For 15 crystals that contain beryllium, the mean nearest-neighbour distance and band gap were calculated with r2SCAN using VASP 6.6.1, and the results are collected in the table below.

```
crystal,structure,mean nearest-neighbour distance (Å),band gap (eV)
BePbSeS,Pmm2,2.38,0.0
TiBe12,I4/mmm,2.16,0.0
BeSn2Pb2Te5,P4mm,2.97,0.0
ZrBeB,P-6m2,2.19,0.0
HfBe5,P6/mmm,2.23,0.0
ZnBePbSe3,P3m1,2.43,0.4
BeCu2SnSe4,I-4,2.34,0.5
Be3HgSeS3,P3m1,2.18,0.6
LiBeSb,P6_3mc,2.56,1.1
MgBeGe2P4,I-4,2.28,1.5
Be2Cd3Te5,R3m,2.63,1.5
Be3CdTe2S2,Cmm2,2.30,1.6
BeCdSe2,P-4m2,2.37,2.0
Mg2BeSeS2,P3m1,2.30,3.2
Zn3BeS4,P3m1,2.25,3.2
```

At 2.97 Å, the mean nearest-neighbour distance of BeSn2Pb2Te5 is the largest in the set. At the other end, TiBe12 has a mean nearest-neighbour distance of 2.16 Å. No clear trend links the band gap to the mean nearest-neighbour distance across this set.